Below are LDA values of density of states near the Fermi level and work function for 6 films that contain aluminium, all calculated with SIESTA. All calculations used structures relaxed beforehand with PBEsol.

```
crystal	crystal structure	film	DOS within 0.2 eV of the Fermi level (states/eV per atom)	work function (eV)
SrAlGa(11-20)	P-6m2	4.4 Å	0.571	2.80
HfAl2(10-10)	P6_3/mmc	9.0 Å	0.498	3.81
TiAl3(100)	I4/mmm	3.8 Å	1.091	4.03
Al5Cu(100)	Cmmm	3.9 Å	0.558	4.25
Al4Ni3Pt(110)	P4/mmm	8.2 Å	0.422	4.77
AlPt(110)	P4/mmm	18.1 Å	0.336	4.95
```

The largest work function in the table belongs to AlPt(110) (4.95 eV), the smallest work function to SrAlGa(11-20) (2.80 eV). A higher density of states near the Fermi level mostly goes with a smaller work function, though not in every case. TiAl3(100) runs against this trend: its density of states near the Fermi level is higher than that of SrAlGa(11-20) (1.091 states/eV per atom against 0.571 states/eV per atom), yet its work function is larger (4.03 eV against 2.80 eV).